Let's look at 7 crystals that contain oxygen. We use VASP with PBE+D3(BJ) to calculate their mean nearest-neighbour distance and minimum direct gap, and the table sums them up. We don't compute the mean atomic mass. It follows directly from the chemical formula.

```
crystal,mean nearest-neighbour distance (Å),minimum direct gap (eV),mean atomic mass (u)
HgO (P3_221),2.07,1.292,108
Sn3PbO4 (P4mm),2.25,0.223,78
Mg2CdSn5O8 (Pm),2.11,1.031,55
SbOF (Pnma),2.02,3.452,52
HgSO4 (F-43m),1.60,1.774,49
MoSnTeO8 (P3m1),1.81,1.536,43
CdH2O2 (Cm),1.24,1.778,29
```

Mean nearest-neighbour distance and minimum direct gap tend to pull in opposite directions here: a larger mean nearest-neighbour distance usually comes with a smaller minimum direct gap. SbOF breaks this: its mean nearest-neighbour distance is 2.02 Å against 1.60 Å for HgSO4, so it has the larger mean nearest-neighbour distance, yet its minimum direct gap of 3.452 eV is larger than the 1.774 eV of HgSO4. We get a mean minimum direct gap of 0.930 eV for the 3 crystals that contain tin and 2.074 eV for all the others.